# Point defects in crystals that contain tin: maximum atomic spin moment and maximum gap near the Fermi level

The following table gives the calculated maximum atomic spin moment and maximum gap near the Fermi level for each of 6 point defects in crystals that contain tin. All values were obtained with PBE+D3(BJ) in CP2K 2026.2. It should be mentioned that the crystal structures had been relaxed with PBE before these values were calculated.

```
crystal	crystal structure	defect	max. spin moment of an atom (μB)	max. gap near the Fermi level (eV)
GeSnO4	Cmmm	F interstitial, cell of 25 atoms	0.76	0.90
Cs2SnI3Br3	Fmm2	16.7% S	0.59	2.07
CdSnF6	R-3	Bi-doped, +3% biaxial strain in the (0001) plane, cell of 32 atoms	0.32	2.47
Mg4Si3SnN8	C2	Mg vacancy (site 3 of 3), cell of 31 atoms	0.49	1.86
SnO2	–	8.33% In, sheet	0.16	2.42
SnS2	–	As-doped, sheet, cell of 36 atoms	0.47	1.03
```

On the whole, crystals with a larger maximum atomic spin moment have a smaller maximum gap near the Fermi level. Consider, as a counterexample, Cs2SnI3Br3 with 16.7% S and As-doped SnS2. The maximum atomic spin moment is 0.59 μB for Cs2SnI3Br3 with 16.7% S and 0.47 μB for As-doped SnS2, whereas the maximum gap near the Fermi level is 2.07 eV and 1.03 eV, so the maximum gap near the Fermi level of Cs2SnI3Br3 with 16.7% S is larger despite its larger maximum atomic spin moment. The largest maximum atomic spin moment in the table belongs to the F interstitial in GeSnO4 (0.76 μB), the smallest to SnO2 with 8.33% In (0.16 μB).